### Results for crystals of three elements: volume per atom and formation energy

Each row gives volume per atom and formation energy for one of 7 crystals of three elements. The values come from optB86b-vdW calculations in VASP.

\begin{tabular}{lrr}
\hline
crystal & volume per atom (Å³) & formation energy (eV/atom) \\
\hline
Y3Mg2Al (P-3m1) & 25.3 & -0.235 \\
Cd5Se3S2 (I-4m2) & 27.6 & -0.608 \\
LaIr3Ge2 (P6/mmm) & 17.8 & -0.664 \\
TiSn3S8 (R-3m) & 22.5 & -0.737 \\
ZnCd2O3 (P-6m2) & 14.5 & -1.188 \\
NbVN2 (P-6m2) & 9.6 & -1.279 \\
Hf3C2N (I4/mmm) & 12.1 & -1.431 \\
\hline
\end{tabular}

Cd5Se3S2 and NbVN2 mark the two ends of the volume per atom range. The value is 27.6 Å³ for Cd5Se3S2 and 9.6 Å³ for NbVN2. Where the formation energy is higher, the volume per atom is mostly larger too. Compare Y3Mg2Al with Cd5Se3S2. The formation energy is -0.235 eV/atom for Y3Mg2Al and -0.608 eV/atom for Cd5Se3S2. The volume per atom is 25.3 Å³ for Y3Mg2Al and 27.6 Å³ for Cd5Se3S2, so Y3Mg2Al has the smaller volume per atom despite its higher formation energy.